Below are density, minimum direct gap and mean nearest-neighbour distance of 18 crystals that contain titanium. All values come from PBE calculations run in GPAW 26.7.0.

```json
[
  {"crystal": "Hf3TiO8", "structure": "P4/mmm", "density (g/cm³)": 9.236, "minimum direct gap (eV)": 1.438, "mean nearest-neighbour distance (Å)": 2.174},
  {"crystal": "Ti3GeO8", "structure": "Immm", "density (g/cm³)": 4.545, "minimum direct gap (eV)": 1.399, "mean nearest-neighbour distance (Å)": 1.938},
  {"crystal": "SrCaTi2O6", "structure": "I4mm", "density (g/cm³)": 4.317, "minimum direct gap (eV)": 2.067, "mean nearest-neighbour distance (Å)": 2.021},
  {"crystal": "BaTi2SnO6", "structure": "Amm2", "density (g/cm³)": 5.547, "minimum direct gap (eV)": 2.322, "mean nearest-neighbour distance (Å)": 1.990},
  {"crystal": "Ti2Pt2SeS7", "structure": "Cm", "density (g/cm³)": 5.417, "minimum direct gap (eV)": 0.669, "mean nearest-neighbour distance (Å)": 2.363},
  {"crystal": "Ti3SnO8", "structure": "P3m1", "density (g/cm³)": 2.087, "minimum direct gap (eV)": 3.493, "mean nearest-neighbour distance (Å)": 1.821},
  {"crystal": "Ti2GePbO6", "structure": "I4mm", "density (g/cm³)": 5.616, "minimum direct gap (eV)": 2.548, "mean nearest-neighbour distance (Å)": 1.953},
  {"crystal": "CaTiS3", "structure": "P4mm", "density (g/cm³)": 2.539, "minimum direct gap (eV)": 0.717, "mean nearest-neighbour distance (Å)": 2.399},
  {"crystal": "Ba2SrTi3O9", "structure": "Pmm2", "density (g/cm³)": 5.512, "minimum direct gap (eV)": 2.378, "mean nearest-neighbour distance (Å)": 2.084},
  {"crystal": "BaTiH2S2", "structure": "Pmm2", "density (g/cm³)": 4.506, "minimum direct gap (eV)": 0.676, "mean nearest-neighbour distance (Å)": 2.189},
  {"crystal": "CaTiO3", "structure": "R-3", "density (g/cm³)": 3.627, "minimum direct gap (eV)": 3.667, "mean nearest-neighbour distance (Å)": 1.974},
  {"crystal": "CaTiTeO2", "structure": "P4/mmm", "density (g/cm³)": 4.490, "minimum direct gap (eV)": 0.860, "mean nearest-neighbour distance (Å)": 2.343},
  {"crystal": "Zr2HfTiS8", "structure": "P-42m", "density (g/cm³)": 4.567, "minimum direct gap (eV)": 0.662, "mean nearest-neighbour distance (Å)": 2.464},
  {"crystal": "CaTi2PbO6", "structure": "I4mm", "density (g/cm³)": 5.434, "minimum direct gap (eV)": 2.344, "mean nearest-neighbour distance (Å)": 1.978},
  {"crystal": "K2TiHgTe4", "structure": "I-42m", "density (g/cm³)": 5.042, "minimum direct gap (eV)": 1.269, "mean nearest-neighbour distance (Å)": 2.906},
  {"crystal": "NaLi2TiCuSe4", "structure": "P-42m", "density (g/cm³)": 3.387, "minimum direct gap (eV)": 1.855, "mean nearest-neighbour distance (Å)": 2.514},
  {"crystal": "LaTiTaO6", "structure": "P312", "density (g/cm³)": 6.193, "minimum direct gap (eV)": 3.550, "mean nearest-neighbour distance (Å)": 2.036},
  {"crystal": "ZrTiO4", "structure": "P4/nbm", "density (g/cm³)": 5.250, "minimum direct gap (eV)": 2.953, "mean nearest-neighbour distance (Å)": 1.932}
]
```

Where the mean nearest-neighbour distance is larger, the minimum direct gap is smaller in most cases. The comparison between Ba2SrTi3O9 and Ti3GeO8 breaks the pattern. The mean nearest-neighbour distance is 2.084 Å for Ba2SrTi3O9 and 1.938 Å for Ti3GeO8, but the minimum direct gap of Ba2SrTi3O9, 2.378 eV, is larger than the 1.399 eV found for Ti3GeO8. NaLi2TiCuSe4 against BaTiH2S2 breaks the tendency too. The mean nearest-neighbour distance of NaLi2TiCuSe4 is larger (2.514 Å vs. 2.189 Å), but its minimum direct gap, 1.855 eV, is larger than the 0.676 eV of BaTiH2S2. Of the entries, 4 contain sulfur. Their minimum direct gap averages 0.681 eV, that of the others 2.296 eV. The minimum direct gap spans 0.662 eV (Zr2HfTiS8) to 3.667 eV (CaTiO3).